# Calculated maximum gap near the Fermi level, maximum atomic spin moment and change in volume per atom for phosphorus-doped crystals that contain oxygen

I ran PBEsol calculations in VASP 6.6.1 for 12 phosphorus-doped crystals that contain oxygen. The table gives their maximum gap near the Fermi level, maximum atomic spin moment and change in volume per atom.

| crystal | crystal structure | defect | max. gap near the Fermi level (eV) | max. spin moment of an atom (μB) | change in volume (%) |
|---|---|---|---|---|---|
| CeO2 | fluorite | P-doped, cell of 24 atoms | 0.9 | 0.2 | 5.04 |
| ScTaO4 | Cmmm | P-doped, −3% biaxial strain in the (100) plane, cell of 24 atoms | 0.9 | 0.3 | -1.15 |
| CdSO4 | Pmn2_1 | P-doped, cell of 24 atoms | 1.0 | 0.4 | 7.14 |
| SnSiO4 | P2_1 | P-doped, cell of 24 atoms | 1.1 | 0.4 | 6.92 |
| Al2GaInO6 | Cm | P-doped, cell of 30 atoms | 1.2 | 0.3 | 6.15 |
| AlCuO2 | P6_3/mmc | P-doped, cell of 32 atoms | 1.2 | 0.3 | 4.83 |
| Mg3GaInO6 | R3m | P-doped, cell of 33 atoms | 1.3 | 0.3 | 4.48 |
| AlGaO3 | R32 | P-doped, cell of 40 atoms | 1.3 | 0.3 | 4.59 |
| Al2O3 | R-3 | P-doped, cell of 40 atoms | 2.6 | 0.3 | 4.36 |
| SiO2 | C2 | P-doped, cell of 24 atoms | 2.7 | 0.4 | 0.21 |
| MgO | rock salt | P-doped, cell of 32 atoms | 2.9 | 0.3 | 7.15 |
| Si2N2O | Cmc2_1 | P-doped, cell of 30 atoms | 3.2 | 0.3 | 1.99 |

Sorting by change in volume per atom doesn't bring the maximum gap near the Fermi level into any clear order. P-doped MgO has the largest change in volume per atom in the table, at 7.15 %. P-doped ScTaO4 has the smallest, at -1.15 %. Similar change in volume per atom doesn't mean similar maximum gap near the Fermi level here. P-doped CdSO4 and P-doped MgO have 7.14 % and 7.15 % for the first, and 1.0 eV and 2.9 eV for the second.